**Films with (110) faces compared by ionisation energy, electron affinity and band gap**

Each row is one of 9 films with (110) faces. The columns give ionisation energy, electron affinity and band gap. Every value was calculated with PBEsol, using Quantum ESPRESSO 7.5. Before these calculations, each structure was relaxed with PBE.

```
crystal,crystal structure,film,ionisation energy (eV),electron affinity (eV),band gap (eV)
AlP(110),zinc blende,5.8 Å,5.59,5.23,0.4
HgTe(110),zinc blende,7.1 Å,5.01,4.33,0.7
InCuSe2(110),I-42d,6.2 Å,5.22,4.43,0.8
GaP(110),zinc blende,9.7 Å,5.34,4.39,1.0
InP(110),zinc blende,12.6 Å,5.20,4.24,1.0
C(110),diamond,"8.8 Å, H-capped",3.14,1.00,2.1
CsH(110),CsCl type,5.4 Å,2.86,0.66,2.2
SiC(110),zinc blende,"6.2 Å, H-capped",5.15,2.80,2.4
SiGeO4(110),C222_1,15.2 Å,8.26,4.19,4.1
```

The trend is negative. A larger electron affinity usually comes with a smaller band gap. The trend fails for SiGeO4(110) and C(110). By electron affinity, SiGeO4(110) is ahead: 4.19 eV against 1.00 eV. By band gap, the result is larger for SiGeO4(110): 4.1 eV against 2.1 eV. No crystal here exceeds SiGeO4(110) in band gap, at 4.1 eV. None falls below AlP(110), at 0.4 eV. InP(110) and SiGeO4(110) match closely in electron affinity (4.24 eV, 4.19 eV). They part clearly in band gap (1.0 eV, 4.1 eV).